Density, mean nearest-neighbour distance and formation energy of crystals of space group Pmm2 that contain arsenic

For 16 crystals of space group Pmm2 that contain arsenic, the density, mean nearest-neighbour distance and formation energy were calculated with PBE+D3 in CP2K and are given in the table.

| crystal | density (g/cm³) | mean nearest-neighbour distance (Å) | formation energy (eV/atom) |
|---|---|---|---|
| In4B4Bi5As3 | 7.118 | 2.42 | 0.46 |
| In4B4Sb5As3 | 5.753 | 2.40 | 0.33 |
| GaIn5Bi5As | 8.301 | 3.02 | -0.01 |
| Al3BSb2As2 | 4.247 | 2.44 | -0.03 |
| AlInBiAs | 5.758 | 2.64 | -0.10 |
| In6As4PN | 5.489 | 2.48 | -0.14 |
| Al2In4As3N3 | 5.497 | 2.25 | -0.16 |
| Al2In4Sb3As3 | 5.040 | 2.66 | -0.20 |
| AlInSbAs | 4.809 | 2.60 | -0.23 |
| Al3InSb2As2 | 4.401 | 2.58 | -0.26 |
| AlGaSbAs | 4.602 | 2.55 | -0.27 |
| Al2In4As3P3 | 4.512 | 2.52 | -0.35 |
| Al2B2AsN3 | 2.859 | 1.69 | -0.41 |
| Al4SbAsP2 | 3.268 | 2.44 | -0.46 |
| SrPbAsI | 4.452 | 2.95 | -0.73 |
| Ca2Mg2As2IBr | 2.891 | 2.72 | -1.05 |

GaIn5Bi5As has the largest mean nearest-neighbour distance in the set, 3.02 Å, while Al2B2AsN3 has the smallest mean nearest-neighbour distance, 1.69 Å. In this set, the formation energy does not follow the mean nearest-neighbour distance in any clear way. A similar mean nearest-neighbour distance does not imply a similar formation energy: In4B4Sb5As3 and Al4SbAsP2 have mean nearest-neighbour distances of 2.40 Å and 2.44 Å but formation energies of 0.33 eV/atom and -0.46 eV/atom.